### Crystals of space group P6_3mc that contain tin, with density, mean nearest-neighbour distance, formation energy and band gap

The table lists density, mean nearest-neighbour distance, formation energy and band gap for 6 crystals of space group P6_3mc that contain tin. All values were calculated with PBEsol in GPAW 26.7.0.

```
crystal  density (g/cm³)  mean nearest-neighbour distance (Å)  formation energy (eV/atom)  band gap (eV)
LuCuSn             9.964                                2.707                     -0.5992          0.000
GeSn3C2            6.434                                2.258                      0.7254          0.000
Ge3Sn              5.436                                2.518                      0.0519          0.000
CsSnAs             5.191                                2.991                     -0.3892          0.373
RbSnAs             4.723                                2.944                     -0.3778          0.330
KSnAs              4.186                                2.898                     -0.3932          0.422
```

Down one group of the periodic table, the band gap shows no steady trend: KSnAs 0.422 eV, RbSnAs 0.330 eV, CsSnAs 0.373 eV. Where the density is higher, the band gap is usually smaller. Against this trend, the band gap of CsSnAs (0.373 eV) is larger than that of RbSnAs (0.330 eV), even though the density of CsSnAs (5.191 g/cm³) is higher than that of RbSnAs (4.723 g/cm³). Averaged over the 3 crystals that contain arsenic, the band gap is 0.375 eV. Over the remaining crystals it is 0.000 eV.